The table below gives maximum atomic spin moment, substitution energy and gap between filled and empty levels for 10 cobalt-doped crystals, all calculated with PBEsol using VASP.

```
crystal,crystal structure,defect,max. spin moment of an atom (μB),substitution energy (eV),gap between filled and empty levels (eV)
NaCuSe,P4/nmm,"Co-doped, cell of 24 atoms",1.6,1.20,0.000
CuInS2,P-4m2,"Co-doped, cell of 32 atoms",1.6,0.98,0.000
CsLiMoO4,F-43m,"Co-doped, cell of 28 atoms",2.0,4.34,0.000
AlF3,R-3c,"Co-doped, cell of 32 atoms",3.1,7.96,0.000
RuSb2,Pnnm,"Co-doped, cell of 24 atoms",0.7,0.33,0.000
AlAgS2,I-42d,"Co-doped, cell of 32 atoms",1.7,1.11,0.000
SnO2,P4_2/mnm,"Co-doped, cell of 24 atoms",0.7,3.64,0.039
SiN2,Pa-3,"Co-doped, cell of 48 atoms",0.6,3.26,0.169
LiBO2,I-42d,"Co-doped, cell of 32 atoms",2.8,5.79,0.184
LiNbO3,R3c,"Co-doped, cell of 40 atoms",2.0,3.73,0.698
```

The largest maximum atomic spin moment in the table belongs to Co-doped AlF3 (3.1 μB), the smallest to Co-doped SiN2 (0.6 μB). Crystals with a larger maximum atomic spin moment mostly have a higher substitution energy as well, though not in every case. Co-doped CuInS2 does not fit the trend. Compared with Co-doped SiN2, its maximum atomic spin moment is larger (1.6 μB against 0.6 μB), while its substitution energy is lower (0.98 eV against 3.26 eV). For the crystals that contain lithium, 3 in all, the maximum atomic spin moment averages 2.3 μB. For the remaining ones it averages 1.4 μB.